Calculated effective electron mass and band gap of crystals of four elements

For 13 crystals of four elements, the effective electron mass and band gap were calculated with HLE17 in VASP. The results are given in the following table. Structural relaxation was carried out in advance with HSE06, not with the method used for the values reported here. Unlike the other columns, the mean atomic mass derives from the chemical formula alone.

| crystal | structure | electron mass (mₑ) | mean atomic mass (u) | band gap (eV) |
|---|---|---|---|---|
| SrCaGe2O6 | Pmma | 0.208 | 37 | 0.8 |
| SrCaGe2O6 | P4/mmm | 0.180 | 37 | 0.9 |
| Y2ScCu3O6 | C2/m | 0.880 | 42 | 3.2 |
| Al2Cu2SeS3 | C2 | 0.264 | 45 | 2.6 |
| ScInAg2S4 | P222_1 | 0.530 | 63 | 2.1 |
| ScInAg2S4 | I-4 | 1.207 | 63 | 2.2 |
| AlGaCu2Se4 | I-4 | 0.171 | 67 | 1.3 |
| Al2Au2SeS3 | C2 | 0.310 | 78 | 2.2 |
| AlCdSbSe | R3m | 0.128 | 85 | 1.2 |
| Mg2ZnCdTe4 | Cm | 0.194 | 92 | 2.1 |
| GaCdSbSe | R3m | 0.039 | 96 | 0.4 |
| AlGaAu2Se4 | I-4 | 0.082 | 101 | 0.5 |
| SrAgBiSe3 | P2_1/m | 0.324 | 107 | 1.3 |

Of the crystals in the table, Y2ScCu3O6 has the largest band gap, at 3.2 eV, and GaCdSbSe has the smallest, at 0.4 eV. The data indicate that effective electron mass and band gap tend to increase together. A larger effective electron mass is mostly accompanied by a larger band gap.

One exception is SrCaGe2O6 (Pmma), compared with AlGaCu2Se4. Although the effective electron mass of SrCaGe2O6 (Pmma) is larger (0.208 mₑ against 0.171 mₑ), its band gap (0.8 eV) is smaller than that of AlGaCu2Se4 (1.3 eV). Another case of this kind is found in ScInAg2S4 (P222_1) and Al2Cu2SeS3. The effective electron mass of ScInAg2S4 (P222_1), 0.530 mₑ, is larger than that of Al2Cu2SeS3, 0.264 mₑ. Nevertheless, the band gap of ScInAg2S4 (P222_1) (2.1 eV) is smaller than that of Al2Cu2SeS3 (2.6 eV).